Calculations with PBE+D3(BJ) in PySCF gave the electron affinity, ionisation energy and minimum direct gap shown here for 7 films that contain arsenic. Lattice parameters and atomic positions come from an earlier relaxation with PBE.

```
crystal           crystal structure    film  electron affinity (eV)  ionisation energy (eV)  minimum direct gap (eV)
Al2GaAsP2(11-20)               P3m1   5.9 Å                    5.13                     5.6                      0.5
Al3SbAs2(010)                  Imm2  18.8 Å                    4.30                     4.9                      1.2
Al5As4P(11-20)                  R3m   8.0 Å                    4.29                     5.5                      1.5
Al6As5P(010)                     Cm  12.1 Å                    4.16                     5.3                      1.6
In2SbAs(100)                 Pmn2_1   4.5 Å                    3.65                     4.9                      1.4
Al5SbAs3P(010)                 Imm2   4.1 Å                    3.59                     5.0                      1.5
AlAs(10-10)                wurtzite   3.5 Å                    2.99                     5.5                      2.6
```

- Al2GaAsP2(11-20) has the smallest minimum direct gap in the table, at 0.5 eV. The largest minimum direct gap, 2.6 eV, is found for AlAs(10-10).
- Crystals with a larger electron affinity tend to have a smaller minimum direct gap.
- An exception is Al5As4P(11-20): its electron affinity is larger than that of In2SbAs(100) (4.29 eV against 3.65 eV), but its minimum direct gap is larger (1.5 eV against 1.4 eV).